**Crystals that contain lithium: computed net spin moment per atom and band gap**

For 7 crystals that contain lithium we compute the net spin moment per atom and band gap with PBE in CP2K. The table gives the values. We take the mean atomic mass directly from the formula, not from the calculations.

```json
[
  {"crystal": "Li4IrRuO6", "structure": "C2", "net moment per atom (μB)": 0.248, "band gap (eV)": 0.00, "mean atomic mass (u)": 35},
  {"crystal": "Li2CrO3", "structure": "Cc", "net moment per atom (μB)": 0.333, "band gap (eV)": 0.00, "mean atomic mass (u)": 19},
  {"crystal": "LiTiPbH6", "structure": "F-43m", "net moment per atom (μB)": 0.071, "band gap (eV)": 0.00, "mean atomic mass (u)": 30},
  {"crystal": "NaLiNi4O6", "structure": "P-3m1", "net moment per atom (μB)": 0.500, "band gap (eV)": 0.00, "mean atomic mass (u)": 30},
  {"crystal": "LiMn2CuO4", "structure": "P-1", "net moment per atom (μB)": 1.000, "band gap (eV)": 0.34, "mean atomic mass (u)": 31},
  {"crystal": "LiCr4AlS8", "structure": "F-43m", "net moment per atom (μB)": 0.857, "band gap (eV)": 0.78, "mean atomic mass (u)": 36},
  {"crystal": "LiCrSeS", "structure": "R3m", "net moment per atom (μB)": 0.750, "band gap (eV)": 0.96, "mean atomic mass (u)": 42}
]
```

Sorting by net spin moment per atom, we find that the band gap mostly rises along with it. LiMn2CuO4 departs from this tendency. Its net spin moment per atom is larger than that of LiCrSeS (1.000 μB against 0.750 μB), but its band gap is smaller (0.34 eV against 0.96 eV). The net spin moment per atom is largest for LiMn2CuO4, at 1.000 μB, and smallest for LiTiPbH6, at 0.071 μB.